Table of formation energy and mean nearest-neighbour distance for crystals of space group Pm

For 6 crystals of space group Pm, we calculated the formation energy and mean nearest-neighbour distance with SevenNet-0, using SevenNet, and collect the results in the following table.

```
crystal,formation energy (eV/atom),mean nearest-neighbour distance (Å)
SnPb3Te2Se2,-0.46,3.05
PdPt3Si4,-0.64,2.44
Pt4Si3Ge,-0.64,2.43
Sc3InO6,-2.96,2.08
Lu2SiGeO7,-2.97,1.77
TiSi5N8,-1.14,1.75
```

The highest formation energy in the table belongs to SnPb3Te2Se2, with -0.46 eV/atom, and the lowest formation energy to Lu2SiGeO7, with -2.97 eV/atom. In most cases, a higher formation energy goes together with a larger mean nearest-neighbour distance. A comparison of TiSi5N8 with Sc3InO6 runs against this tendency: TiSi5N8 has a higher formation energy (-1.14 eV/atom against -2.96 eV/atom), and yet its mean nearest-neighbour distance, 1.75 Å, is smaller than the 2.08 Å of Sc3InO6.